Calculated density and mean nearest-neighbour distance for crystals that contain tantalum

Calculated density and mean nearest-neighbour distance for 6 crystals that contain tantalum (PET-OMAD-S, UPET). The mean atomic mass is not a calculated result but follows from the formula.

```
crystal       structure  density (g/cm³)  mean nearest-neighbour distance (Å)  mean atomic mass (u)
Li4Sc2TaNbS8       C2/m             4.12                                2.512                    41
Zr2TaC3            Immm             9.20                                2.265                    67
TaAlCu             Amm2            10.58                                2.538                    90
Ti2TaRu3           Cmmm            10.98                                2.661                    97
Ta3V3GaGe            R3            11.61                                2.530                   105
TaIn3            P4/mmm            10.26                                2.994                   131
```

Most crystals with a higher mean atomic mass have a larger mean nearest-neighbour distance too, but the trend is not strict. Against the trend, Zr2TaC3 has a mean nearest-neighbour distance of 2.265 Å, smaller than the 2.512 Å of Li4Sc2TaNbS8, even though its mean atomic mass of 67 u is higher than the 41 u of Li4Sc2TaNbS8. The largest mean nearest-neighbour distance in the table is that of TaIn3 (2.994 Å), the smallest that of Zr2TaC3 (2.265 Å).